Crystals of three elements compared by density of states near the Fermi level, shear modulus and bulk modulus

For 8 crystals of three elements, we calculated the density of states near the Fermi level, shear modulus and bulk modulus with r2SCAN+D3(BJ)-ATM, using the unnamed plane-wave code. The results are collected in the table that follows.

```
crystal,DOS within 0.2 eV of the Fermi level (states/eV per atom),shear modulus (GPa),bulk modulus (GPa)
Hf3MoN4 (Cmmm),0.2,169.83,291
TiAl2Ag (P4/mmm),0.5,56.37,121
NbSiO4 (Cmmm),0.2,171.35,294
Hf3TiN4 (Cmmm),0.4,174.17,280
LaGaAu (P6_3/mmc),0.7,38.90,82
TaNbN2 (P-6m2),0.2,228.67,352
In4SbN3 (P-43m),0.2,28.36,99
ZrHf3N4 (Cmmm),0.3,164.20,281
```

- If we separate the 5 crystals that contain nitrogen from the rest, the mean density of states near the Fermi level comes to 0.3 states/eV per atom for that group and 0.5 states/eV per atom for the others.
- There is a general tendency in the table for a higher bulk modulus to go along with a lower density of states near the Fermi level.
- One exception is ZrHf3N4. Its bulk modulus of 281 GPa is higher than the 99 GPa of In4SbN3, but its density of states near the Fermi level, at 0.3 states/eV per atom, is higher than that of In4SbN3, at 0.2 states/eV per atom.